# Calculated effective electron mass, effective hole mass and elastic constant C33 of crystals of three elements

This table holds 14 crystals of three elements. For each one it gives the effective electron mass, effective hole mass and elastic constant C33, as calculated with WC in SIESTA.

| crystal | electron mass (mₑ) | hole mass (mₑ) | C33 (GPa) |
|---|---|---|---|
| MgGeN2 (R-3m) | 0.380 | 0.65 | 412.78 |
| HfCdN2 (I4_1/amd) | 0.203 | 0.56 | 210.35 |
| BaAu2O2 (I4_1/amd) | 0.321 | 0.38 | 187.58 |
| CuAsS2 (P3m1) | 0.141 | 0.33 | 148.79 |
| BaLi2O2 (I4_1/amd) | 0.410 | 1.07 | 136.67 |
| SrLi4N2 (I4_1/amd) | 0.251 | 4.18 | 119.12 |
| ZnHgS2 (P6_3mc) | 0.073 | 0.20 | 116.85 |
| CaMg2As2 (P-3m1) | 0.342 | 0.23 | 87.93 |
| Li4AsH (I4_1/a) | 0.305 | 0.88 | 70.93 |
| CaMg2Sb2 (P-3m1) | 0.273 | 0.20 | 68.23 |
| MgSiAs2 (I-42d) | 0.338 | 0.21 | 67.29 |
| MgSnAs2 (I-42d) | 0.043 | 0.10 | 67.20 |
| CuAuI2 (P3m1) | 0.090 | 0.28 | 66.63 |
| CaMg2Bi2 (P-3m1) | 0.043 | 0.10 | 61.79 |

In most cases, a crystal with a higher elastic constant C33 also has a larger effective hole mass. This is a tendency, not a law. Among the departures from this tendency is HfCdN2. Its elastic constant C33 of 210.35 GPa exceeds the 119.12 GPa of SrLi4N2, whereas its effective hole mass (0.56 mₑ) is smaller than the 4.18 mₑ found for SrLi4N2. Compare CuAsS2 with Li4AsH as well. Their elastic constants C33 are 148.79 GPa and 70.93 GPa, so the elastic constant C33 of CuAsS2 is higher. Their effective hole masses are 0.33 mₑ and 0.88 mₑ. The effective hole mass of CuAsS2 is thus smaller, which again goes against the trend.